13 crystals of space group Pmm2 were calculated with PBE in ABINIT. The table gives their formation energy and band gap. Unlike the other columns, mean atomic mass follows directly from the formula.

| crystal | mean atomic mass (u) | formation energy (eV/atom) | band gap (eV) |
|---|---|---|---|
| Sr2ZrTiO6 | 41 | -3.174 | 2.535 |
| SrTi2PbO6 | 49 | -2.718 | 2.259 |
| KLiTa2O6 | 50 | -2.649 | 2.232 |
| Hf3Si2Ge2SnO16 | 46 | -2.417 | 1.630 |
| ZrTiPb2O6 | 65 | -2.360 | 2.421 |
| HfSi2Ge2Sn3O16 | 41 | -1.957 | 1.447 |
| Y2ScAlN4 | 38 | -1.434 | 0.797 |
| Y2AlGaN4 | 41 | -1.039 | 1.224 |
| AlInAsP | 62 | -0.379 | 0.876 |
| TiV2MoSi8 | 39 | -0.306 | 0.000 |
| Al2Ga4Sb3P3 | 66 | -0.256 | 0.240 |
| BC2N | 12 | -0.172 | 1.725 |
| IrRu3 | 124 | -0.046 | 0.000 |

As a rule, the entries with higher formation energies show smaller band gaps. Counterexample: BC2N, formation energy -0.172 eV/atom, band gap 1.725 eV, against Y2ScAlN4, formation energy -1.434 eV/atom, band gap 0.797 eV. The formation energy is higher for BC2N, the band gap larger.